For 12 crystals that contain aluminium, we calculated the Fermi velocity and density of states near the Fermi level with SCAN in GPAW 26.7.0, and the results are collected below. The geometries used here come from an earlier relaxation with PBE. The mean atomic mass depends only on the formula, so it is not an outcome of the calculations.

```
crystal     structure  mean Fermi velocity (×10⁵ m/s)  DOS within 0.2 eV of the Fermi level (states/eV per atom)  mean atomic mass (u)
NbAlC2           R-3m                             7.3                                                       0.15                 35.98
Al3Cu          P4/mmm                            11.3                                                       0.29                 36.12
Al2CuRh       Heusler                             8.8                                                       0.34                 55.10
Al2Ga       CdI2 type                            15.0                                                       0.37                 41.23
AlIn           P4/mmm                            15.2                                                       0.41                 70.90
Al2Sn       CdI2 type                            14.1                                                       0.46                 57.56
GaAlAs2        P4/mmm                             6.7                                                       0.50                 61.64
Al2CoCu       Heusler                             5.4                                                       0.53                 44.11
TiAl           P4/mmm                             4.2                                                       0.76                 37.42
TiAl          WC type                             3.7                                                       0.86                 37.42
TiAl             R-3m                             2.9                                                       1.05                 37.42
AlCoCu   half-Heusler                             3.1                                                       1.06                 49.82
```

Crystals with a higher density of states near the Fermi level mostly show a lower Fermi velocity, with some exceptions. One exception is AlIn against NbAlC2: AlIn has the higher density of states near the Fermi level (0.41 states/eV per atom against 0.15 states/eV per atom), yet its Fermi velocity is higher, at 15.2 ×10⁵ m/s compared with 7.3 ×10⁵ m/s. In this set, TiAl (R-3m) has the lowest Fermi velocity, at 2.9 ×10⁵ m/s, and AlIn the highest Fermi velocity, at 15.2 ×10⁵ m/s.